This brief records the minimum direct gap, Poisson's ratio and elastic constant C13 calculated for 10 crystals that contain carbon. All values came from r2SCAN calculations run in the unnamed code.

\begin{tabular}{lrrrr}
\hline
crystal & structure & minimum direct gap (eV) & Poisson's ratio & C13 (GPa) \\
\hline
Ca3MgC4N8 & R-3m & 4.3 & 0.376 & 56.90 \\
CdCO3 & R-3c & 4.4 & 0.348 & 81.24 \\
ThIn4C4 & I4/m & 0.9 & 0.323 & 52.63 \\
ThAl4C4 & I4/m & 0.6 & 0.230 & 77.10 \\
Si13C & R3 & 1.6 & 0.209 & 45.54 \\
Si4SnC5 & I-4m2 & 1.6 & 0.180 & 127.21 \\
SiC & P-6m2 & 3.2 & 0.172 & 27.81 \\
GeC & P3m1 & 3.5 & 0.167 & 49.81 \\
SiC4 & R-3m & 3.4 & 0.142 & 80.74 \\
SiC7 & P3m1 & 3.8 & 0.119 & 65.52 \\
\hline
\end{tabular}

The elastic constant C13 and the minimum direct gap showed no evident connection across these crystals. CdCO3 had the largest minimum direct gap, at 4.4 eV, and ThAl4C4 the smallest, at 0.6 eV.